# Calculated outward shift of the neighbours, defect formation energy and maximum shift of a host atom of point defects in crystals that contain carbon

Below are 11 point defects in crystals that contain carbon with their outward shift of the neighbours, defect formation energy and maximum shift of a host atom. Every value comes from a PET-MAD-S 1.6 calculation in UPET.

\begin{tabular}{lrrrrr}
\hline
crystal & crystal structure & defect & mean outward shift of neighbours (Å) & defect formation energy (eV) & max. shift of a host atom (Å) \\
\hline
TiMoC & P3m1 & Ti-on-Mo antisite, cell of 27 atoms & 0.01 & -0.88 & 0.0 \\
Si3GeSn2C4 & Cm & Ge-on-Si antisite (next to 2 C), cell of 30 atoms & 0.07 & 0.79 & 0.1 \\
ZrHfAl4C5 & R3m & C vacancy (site 5 of 5), cell of 32 atoms & 0.07 & 0.80 & 0.4 \\
Hf2TiC3 & P-3m1 & C vacancy (next to 6 Hf), cell of 23 atoms & 0.07 & 1.50 & 0.1 \\
Ta3Nb3C2N4 & Cm & N vacancy (site 3 of 4), cell of 35 atoms & -0.02 & 2.12 & 0.0 \\
Nb2CN & Pmm2 & C-on-N antisite, cell of 32 atoms & 0.00 & 2.22 & 0.0 \\
Si4PbC5 & R3m & C vacancy (site 2 of 5), cell of 29 atoms & 0.12 & 2.50 & 0.3 \\
Si4GeC3 & Amm2 & Si vacancy (next to 4 C), cell of 47 atoms & 0.38 & 3.74 & 0.4 \\
Ti2NbAlC2 & P3m1 & Nb vacancy (3-fold site), cell of 47 atoms & 0.01 & 4.39 & 0.1 \\
Ti3CN2 & Immm & Ti vacancy (site 1 of 2), cell of 29 atoms & 0.06 & 5.25 & 0.1 \\
SiC & wurtzite & Si-on-C antisite, cell of 36 atoms & 0.25 & 5.36 & 0.3 \\
\hline
\end{tabular}

The Si vacancy in Si4GeC3 has the largest outward shift of the neighbours in the table, 0.38 Å, and the N vacancy in Ta3Nb3C2N4 has the smallest, at −0.02 Å. In general, the maximum shift of a host atom is larger where the outward shift of the neighbours is larger, though not in every case. The tendency does not hold for the C vacancy in Si4PbC5 and the C vacancy in ZrHfAl4C5. The outward shift of the neighbours of the C vacancy in Si4PbC5 is larger (0.12 Å against 0.07 Å), but its maximum shift of a host atom is smaller (0.3 Å against 0.4 Å). The 4 crystals that contain silicon have a mean outward shift of the neighbours of 0.21 Å, the others one of 0.03 Å. Defect energies here are for neutral defects, with atoms exchanged against the pure elements.